Defect formation energy and maximum shift of a host atom across point defects in crystals that contain selenium

19 point defects in crystals that contain selenium listed. Their defect formation energy and maximum shift of a host atom were calculated with PBEsol, run in the unnamed code.

```
crystal        crystal structure                                                             defect  defect formation energy (eV)  max. shift of a host atom (Å)
Ca3SnSe4                    Pmmm                                Ca-on-Sn antisite, cell of 32 atoms                        −3.290                            0.0
FeCuSe2                    P-42m                                Cu-on-Fe antisite, cell of 32 atoms                         0.528                            0.0
BaLiAgGeSe4                  I-4                                Se-on-Ge antisite, cell of 32 atoms                         2.209                            0.2
Sc5As4Se                    I4/m               Sc vacancy (next to 5 As and 1 Se), cell of 29 atoms                         4.263                            0.0
Hf3SnSe2S6                     –  Se-on-S antisite (next to 2 Hf and 1 Sn), sheet, cell of 36 atoms                         0.318                            0.1
ThGeSe                    I4/mmm                                       Se vacancy, cell of 29 atoms                         4.074                            0.1
Cd3Hg3Te3Se2S                 Cm                                Te-on-Se antisite, cell of 36 atoms                         0.152                            0.2
Cd6TeSe5                    P3m1                  Te-on-Se antisite (site 5 of 5), cell of 36 atoms                         0.421                            0.1
Mg2Zn4Te5Se                 P3m1                         Te vacancy (site 4 of 5), cell of 35 atoms                         3.113                            1.0
ZnCr2Se2O2                    Cm                         Cr vacancy (site 2 of 3), cell of 27 atoms                         1.871                            1.1
GeSe2                       Fdd2                         Ge vacancy (site 2 of 2), cell of 35 atoms                         0.996                            1.9
CdCu2SnSe4                 I-42m                                       Se vacancy, cell of 31 atoms                         1.649                            1.1
Zn5Cd2Se2S5                  R3m                         Zn vacancy (site 1 of 5), cell of 41 atoms                         3.941                            0.3
Hf2SeS3                        –                   S vacancy (site 1 of 3), sheet, cell of 35 atoms                         3.438                            0.4
SnPb4Se5                    R-3m                  Sn-on-Pb antisite (site 1 of 2), cell of 30 atoms                         0.188                            0.1
Cd5Te2SeS2                   R3m                  Se-on-Te antisite (site 1 of 2), cell of 30 atoms                        −0.507                            0.1
ThSeO                     P4/nmm                                   H interstitial, cell of 25 atoms                         1.679                            0.0
InAgSe2                    I-42d                                In-on-Ag antisite, cell of 32 atoms                         0.708                            0.1
Zr4HfSe10                   R-3m                         Se vacancy (site 5 of 5), cell of 44 atoms                         0.494                            0.5
```

Defect formation energy and maximum shift of a host atom do not follow each other here in any clear way. Average defect formation energy: −0.284 eV over the 4 crystals that contain tin, 1.825 eV over all others. Close in defect formation energy, not in maximum shift of a host atom. The Se vacancy in CdCu2SnSe4: 1.649 eV and 1.1 Å. The H interstitial in ThSeO: 1.679 eV and 0.0 Å. The defect formation energy of the Sc vacancy in Sc5As4Se is the highest here, 4.263 eV. That of the Ca-on-Sn antisite in Ca3SnSe4 is the lowest, −3.290 eV.

Defects: neutral. Energies: atoms exchanged with the pure elements.